### Table of band gap and effective hole mass for crystals that contain sulfur

The table below lists the band gap and effective hole mass of 17 crystals that contain sulfur, calculated with PBE in VASP. Before these calculations, the structures had been relaxed with another method, PBEsol. Keep in mind that the mean atomic mass is given by the formula. It is not an output of the calculations. Keep in mind that PBE usually gives band gaps that are smaller than measured.

```
crystal             band gap (eV)  hole mass (mₑ)  mean atomic mass (u)
Li2S3 (Cmc2_1)              1.495           1.175                  22.0
Na5LiS6 (Amm2)              0.684           0.964                  26.2
Mg8SeS7 (P3m1)              2.803           0.730                  31.1
Li2CdGeS4 (Pmn2_1)          2.421           0.812                  40.9
AlGaCdS4 (I-4)              2.491           0.523                  48.2
BaTiSO2 (P4/mmm)            0.554           0.584                  49.9
GaInS3 (R3c)                0.418           0.630                  56.1
SrSnS3 (Pnma)               0.754           0.823                  60.5
GeSeS (C2)                  1.717           0.545                  61.2
GeSeS (Pc)                  1.791           0.533                  61.2
Zn3Cd3SeS5 (Cm)             1.374           0.352                  64.4
LiLu4AlS8 (F-43m)           1.274           0.593                  70.7
PtSn3SeS7 (R3m)             0.780           0.852                  71.2
Zn2CdHgS4 (P3m1)            0.797           0.337                  71.5
Zn2TeS (P-4m2)              1.021           0.246                  72.6
Lu2ZnS4 (spinel)            0.715           0.440                  77.7
Zn3Cd3TeSe3S2 (Cm)          0.899           0.266                  80.2
```

Crystals with a higher mean atomic mass tend to have a smaller effective hole mass. PtSn3SeS7 and AlGaCdS4 go against this tendency. The mean atomic mass is 71.2 u for PtSn3SeS7 and 48.2 u for AlGaCdS4, so it is higher for PtSn3SeS7, but the effective hole mass of PtSn3SeS7 is larger: 0.852 mₑ compared with 0.523 mₑ. Averaged over the 5 crystals that contain zinc, the effective hole mass comes to 0.328 mₑ. The other crystals average 0.730 mₑ.